Mean nearest-neighbour distance and density computed for crystals of space group C2/m

This table contains calculated values of the mean nearest-neighbour distance and density for 11 crystals of space group C2/m. The calculations were made with PBE in CP2K. Unlike the other values, the mean atomic mass is obtained from the formula alone.

| crystal | mean atomic mass (u) | mean nearest-neighbour distance (Å) | density (g/cm³) |
|---|---|---|---|
| MnH4Cl2O2 | 17.99 | 1.40 | 2.1 |
| Ca2Mn3O8 | 28.69 | 1.96 | 4.0 |
| LiNbSe3 | 67.35 | 2.61 | 4.8 |
| Ge2SnSe3 | 83.48 | 2.85 | 5.6 |
| Sc2InN3 | 41.13 | 2.26 | 5.7 |
| GaIn2Sb2P | 95.64 | 2.69 | 5.8 |
| CoPtSi4 | 61.06 | 2.34 | 7.0 |
| NbAs2 | 80.92 | 2.63 | 7.3 |
| YIn3N4 | 61.17 | 2.36 | 7.5 |
| BaHf2O5 | 71.79 | 2.09 | 7.9 |
| CrW7 | 167.36 | 2.71 | 17.9 |

Crystals with a higher mean atomic mass tend to have a larger mean nearest-neighbour distance as well. BaHf2O5 does not follow this tendency. Compared with CoPtSi4, it has the higher mean atomic mass (71.79 u against 61.06 u), but the smaller mean nearest-neighbour distance (2.09 Å against 2.34 Å). Ge2SnSe3 has the largest mean nearest-neighbour distance of the table, 2.85 Å, and MnH4Cl2O2 the smallest, 1.40 Å.